**Crystals of three elements: effective electron mass and band gap**

This table lists 6 crystals of three elements. For each one it gives the effective electron mass and band gap. All values were calculated with AM05 in Quantum ESPRESSO. We didn't relax the structures in this step. They'd been relaxed with PBEsol before.

```
crystal          electron mass (mₑ)  band gap (eV)
Hf2GeO6 (C2)                    0.6           4.18
HfSiO4 (P-6m2)                  0.7           4.98
LaCuO2 (R-3m)                   0.7           2.43
Cd3Se2S (I-4m2)                 0.1           0.65
Al2GaSb3 (Imm2)                 0.2           0.77
K2PdC2 (P-3m1)                  0.4           1.41
```

Put the band gap next to the effective electron mass. Mostly, when one goes up, so does the other. But look at Hf2GeO6 and LaCuO2. Hf2GeO6 has the larger band gap, 4.18 eV against 2.43 eV. Yet its effective electron mass is smaller: 0.6 mₑ against 0.7 mₑ. Average the band gap over the 3 crystals that contain oxygen. You get 3.86 eV. Over the rest, 0.94 eV. The band gap runs from 0.65 eV for Cd3Se2S up to 4.98 eV for HfSiO4.